Listed below are the calculated density of states near the Fermi level and work function of 10 films with (110) faces. All values come from PBEsol calculations carried out in VASP. The structures entering these calculations were taken from an earlier relaxation with PBE.

| crystal | crystal structure | film | DOS within 0.2 eV of the Fermi level (states/eV per atom) | work function (eV) |
|---|---|---|---|---|
| LiAl2Ni(110) | Heusler | 8.3 Å | 0.4 | 3.679 |
| HfN(110) | rock salt | 12.8 Å | 0.5 | 3.797 |
| W2Mo(110) | C2/m | 9.0 Å | 0.8 | 4.051 |
| TiAlAgRu(110) | F-43m | 4.4 Å | 0.9 | 4.369 |
| TiTaRu2(110) | P4/mmm | 4.4 Å | 0.8 | 4.391 |
| Cu(110) | fcc | 3.9 Å | 0.3 | 4.531 |
| TaAlNiRu(110) | P4mm | 10.7 Å | 0.9 | 4.551 |
| Mo(110) | bcc | 17.9 Å | 0.8 | 4.659 |
| NiPdSi(110) | half-Heusler | 5.9 Å | 0.3 | 4.757 |
| Al2CoRh(110) | P4/mmm | 4.2 Å | 0.9 | 4.780 |

In this set of crystals, the density of states near the Fermi level does not follow the work function in any recognizable way. Although the work function of Cu(110) (4.531 eV) is close to that of TaAlNiRu(110) (4.551 eV), their density of states near the Fermi level differs clearly: 0.3 states/eV per atom against 0.9 states/eV per atom. Of all crystals listed, Al2CoRh(110) has the largest work function (4.780 eV), while LiAl2Ni(110) has the smallest (3.679 eV).